**Data set: crystals that contain silver and their densities of states near the Fermi level**

The densities of states near the Fermi level of 11 crystals that contain silver are given below. These values come from calculations with vdW-DF-C09 in SIESTA 5.4.2. The geometries used here come from an earlier relaxation with PBE. One column is not a calculated result. The mean atomic mass follows from the formula of each crystal.

| crystal | structure | DOS within 0.2 eV of the Fermi level (states/eV per atom) | mean atomic mass (u) |
|---|---|---|---|
| Co2Cu4Ag | C2/m | 0.82 | 68.6 |
| AlAg6Sb | Pmm2 | 0.28 | 99.5 |
| MgAg4Sb2 | R-3m | 0.21 | 99.9 |
| CdAg4Sb2 | R-3m | 0.33 | 112.5 |
| Ag4PbSb2 | R-3m | 0.23 | 126.0 |
| Mn2CoAgSb2 | R3m | 0.34 | 86.7 |
| Ag5Pd3 | I4/mmm | 0.34 | 107.3 |
| NiCuAgSn | Pmm2 | 0.45 | 87.2 |
| Ti3Ag | Cu3Au type | 1.84 | 62.9 |
| AlNiAgPt | P4mm | 0.46 | 97.2 |
| SrCoAgAs2 | P4/nmm | 0.51 | 80.9 |

Compare any two crystals in the table. In most cases, the one with the higher density of states near the Fermi level has the lower mean atomic mass. An example against the trend is CdAg4Sb2 compared with MgAg4Sb2. With 0.33 states/eV per atom against 0.21 states/eV per atom, CdAg4Sb2 has the higher density of states near the Fermi level. Its mean atomic mass, however, is higher: 112.5 u against 99.9 u.

Likewise, Ag5Pd3 does not follow the tendency when set beside AlAg6Sb. Its density of states near the Fermi level of 0.34 states/eV per atom is higher than the 0.28 states/eV per atom of AlAg6Sb. Its mean atomic mass of 107.3 u is nevertheless higher than the 99.5 u of AlAg6Sb. Consider only the 5 crystals that contain antimony. Their mean density of states near the Fermi level comes to 0.28 states/eV per atom. The remaining crystals give a mean of 0.74 states/eV per atom.

Not every crystal in this list may be possible to make. Calculations of this kind do not answer that question. Some exist only on paper.